## Table of density, maximum zone-centre phonon frequency without LO shift and basal-plane lattice thermal conductivity at 300 K for crystals that contain tin

For 6 crystals that contain tin, the density, maximum zone-centre phonon frequency without LO shift and basal-plane lattice thermal conductivity at 300 K were calculated in the unnamed plane-wave code with r2SCAN, and the table collects the results. The mean atomic mass followed directly from the chemical formula.

| crystal | structure | density (g/cm³) | max. phonon at Γ, no LO shift (cm⁻¹) | mean atomic mass (u) | basal-plane lattice thermal conductivity at 300 K (W/(m K)) |
|---|---|---|---|---|---|
| ZnSnSb2 | I-42d | 5.627 | 199.6 | 106.90 | 12.6 |
| ZnSnAs2 | I-42d | 5.482 | 236.0 | 83.48 | 16.8 |
| SiGe2Sn3 | P3m1 | 5.188 | 339.2 | 88.25 | 38.0 |
| ZnSnP2 | I-42d | 4.519 | 355.7 | 61.51 | 37.1 |
| Si3Sn | R3m | 3.581 | 473.0 | 50.74 | 58.6 |
| ZnSnN2 | I-42d | 6.534 | 661.5 | 53.03 | 45.2 |

ZnSnN2 had the highest maximum zone-centre phonon frequency without LO shift, 661.5 cm⁻¹, and ZnSnSb2 the lowest, 199.6 cm⁻¹. A higher maximum zone-centre phonon frequency without LO shift tended to go with a lower mean atomic mass. SiGe2Sn3 and ZnSnAs2 went against this. SiGe2Sn3 had the higher maximum zone-centre phonon frequency without LO shift, 339.2 cm⁻¹ against 236.0 cm⁻¹, but its mean atomic mass, 88.25 u, was higher than the 83.48 u of ZnSnAs2.